**The band gaps of some crystals that contain germanium**

We calculated the band gaps of 12 crystals that contain germanium with rev-vdW-DF2. The calculations were run in VASP 6.6.1. The results are in the table. Before these calculations, the structures had been relaxed with a different method, r2SCAN. The column with the mean atomic mass needs no calculation. The formula is enough to find it. Some of these crystals exist only on paper. The calculations do not show whether all of them can be made.

| crystal | mean atomic mass (u) | band gap (eV) |
|---|---|---|
| Si4Ge4Sn3Pb (Cm) | 80.52 | 0.000 |
| SiGeSnO6 (P1) | 35.05 | 3.032 |
| Ru4GeP (P4mm) | 84.65 | 0.000 |
| SiGeO4 (P321) | 27.45 | 3.870 |
| GeC5 (P3m1) | 22.11 | 1.102 |
| V3GeN (Cmcm) | 47.89 | 0.000 |
| SiGeO4 (P2_1/c) | 27.45 | 3.175 |
| Mg4Si2GeSnN8 (P1) | 28.55 | 2.824 |
| SiGe (Cm) | 50.36 | 0.498 |
| SiGe4 (C2/m) | 63.72 | 0.332 |
| Si4Ge (I-4m2) | 36.99 | 0.513 |
| Mg2SiGeN4 (P2_1) | 25.67 | 3.524 |

Taking only the 3 crystals that contain oxygen, the mean band gap is 3.359 eV. Taking all the others, it is 0.977 eV. In most cases, a higher mean atomic mass goes with a smaller band gap. There may be exceptions. Compare SiGeO4 (P321) with GeC5. The mean atomic mass is higher for SiGeO4 (P321) (27.45 u) than for GeC5 (22.11 u). But the band gap of SiGeO4 (P321) (3.870 eV) is larger than that of GeC5 (1.102 eV).